## Films with (11-20) faces: surface energy and mean nearest-neighbour distance

Using MACE with MACE-MPA-0, we calculated the surface energy and mean nearest-neighbour distance of 12 films with (11-20) faces. Here are the numbers.

```json
[
  {"crystal": "Be4CdSe2S3(11-20)", "crystal structure": "R3m", "film": "5.4 Å", "surface energy (J/m²)": 0.3, "mean nearest-neighbour distance (Å)": 2.129},
  {"crystal": "CdPbTe2(11-20)", "crystal structure": "R-3m", "film": "8.8 Å", "surface energy (J/m²)": 0.1, "mean nearest-neighbour distance (Å)": 2.926},
  {"crystal": "VAlC2(11-20)", "crystal structure": "P3m1", "film": "6.8 Å", "surface energy (J/m²)": 2.0, "mean nearest-neighbour distance (Å)": 1.901},
  {"crystal": "CaIn2(11-20)", "crystal structure": "P6_3/mmc", "film": "7.3 Å", "surface energy (J/m²)": 0.7, "mean nearest-neighbour distance (Å)": 3.131},
  {"crystal": "ZnSiN2(11-20)", "crystal structure": "R3m", "film": "7.7 Å", "surface energy (J/m²)": 1.0, "mean nearest-neighbour distance (Å)": 1.769},
  {"crystal": "GaIn4As2P3(11-20)", "crystal structure": "R3m", "film": "8.3 Å", "surface energy (J/m²)": 0.5, "mean nearest-neighbour distance (Å)": 2.523},
  {"crystal": "AlWN2(11-20)", "crystal structure": "P3m1", "film": "8.9 Å", "surface energy (J/m²)": 1.4, "mean nearest-neighbour distance (Å)": 1.901},
  {"crystal": "NbN(11-20)", "crystal structure": "WC type", "film": "11.7 Å", "surface energy (J/m²)": 2.4, "mean nearest-neighbour distance (Å)": 2.173},
  {"crystal": "CdGeN2(11-20)", "crystal structure": "P3m1", "film": "4.9 Å", "surface energy (J/m²)": 0.8, "mean nearest-neighbour distance (Å)": 1.919},
  {"crystal": "CuPtSn2(11-20)", "crystal structure": "P-3m1", "film": "8.2 Å", "surface energy (J/m²)": 0.8, "mean nearest-neighbour distance (Å)": 2.664},
  {"crystal": "NaLi5P2(11-20)", "crystal structure": "P3m1", "film": "10.8 Å", "surface energy (J/m²)": 0.6, "mean nearest-neighbour distance (Å)": 2.531},
  {"crystal": "BN(11-20)", "crystal structure": "wurtzite", "film": "7.7 Å", "surface energy (J/m²)": 2.8, "mean nearest-neighbour distance (Å)": 1.504}
]
```

There is a tendency for a higher surface energy to come with a smaller mean nearest-neighbour distance, with some exceptions. The trend does not hold for CuPtSn2(11-20) and Be4CdSe2S3(11-20). The surface energy is 0.8 J/m² for CuPtSn2(11-20) and 0.3 J/m² for Be4CdSe2S3(11-20), while the mean nearest-neighbour distance is 2.664 Å for CuPtSn2(11-20), which is larger than the 2.129 Å of Be4CdSe2S3(11-20). The mean nearest-neighbour distance is largest for CaIn2(11-20) (3.131 Å) and smallest for BN(11-20) (1.504 Å).